**Calculated values: band gaps of crystals of space group Cm that contain nitrogen**

This table covers 9 crystals of space group Cm that contain nitrogen. Their band gaps were obtained from calculations with optB88-vdW in VASP. All structures had been relaxed with r2SCAN prior to the calculations reported here. The column for mean atomic mass reflects only the formula of each crystal, not any calculated property.

| crystal | band gap (eV) | mean atomic mass (u) |
|---|---|---|
| InAlN2 | 1.28 | 42 |
| Al3InN4 | 2.35 | 31 |
| Al2PN | 0.67 | 25 |
| Ga2PN | 0.00 | 46 |
| GaAlN2 | 3.01 | 31 |
| Al3B5N8 | 3.48 | 15 |
| AlIn3N4 | 0.42 | 53 |
| In2PN | 0.00 | 69 |
| Al2AsN | 0.00 | 36 |

Where the mean atomic mass is higher, the band gap is usually smaller. AlIn3N4 has a higher mean atomic mass than Al2AsN (53 u against 36 u), yet its band gap is larger, at 0.42 eV against 0.00 eV. Averaged over the 3 crystals that contain phosphorus, the band gap is 0.22 eV, compared with 1.76 eV for the remaining entries.